Shear modulus, Grüneisen parameter, density and heat capacity at 300 K for a set of crystals that contain yttrium

Listed: shear modulus, Grüneisen parameter, density and heat capacity at 300 K of 7 crystals that contain yttrium, computed with PET-OMAD-S in UPET.

| crystal | shear modulus (GPa) | Grüneisen parameter at 300 K | density (g/cm³) | isobaric heat capacity at 300 K (J/(K·mol of atoms)) |
|---|---|---|---|---|
| YGaN2 (P-4m2) | 30 | 0.5 | 5.370 | 19.7 |
| Y4P3S (Pm-3m) | 58 | 1.3 | 4.623 | 23.0 |
| Y4SbP3 (Pm-3m) | 51 | 1.3 | 4.976 | 23.6 |
| Y2SeS (P4/mmm) | 34 | 1.6 | 5.535 | 23.7 |
| YScNi2Bi2 (P-4m2) | 54 | 1.7 | 8.953 | 24.3 |
| YSc3S4 (Pm-3m) | 52 | 1.8 | 4.063 | 22.9 |
| Y2TlAg (Heusler) | 26 | 1.9 | 8.279 | 25.2 |

A tendency is seen: as the heat capacity at 300 K rises, the density mostly rises with it. Compare Y4P3S (heat capacity at 300 K 23.0 J/(K·mol of atoms), density 4.623 g/cm³) with YGaN2 (heat capacity at 300 K 19.7 J/(K·mol of atoms), density 5.370 g/cm³). Y4P3S has the higher heat capacity at 300 K, yet the lower density. Of all entries, YScNi2Bi2 has the highest density (8.953 g/cm³) and YSc3S4 the lowest (4.063 g/cm³).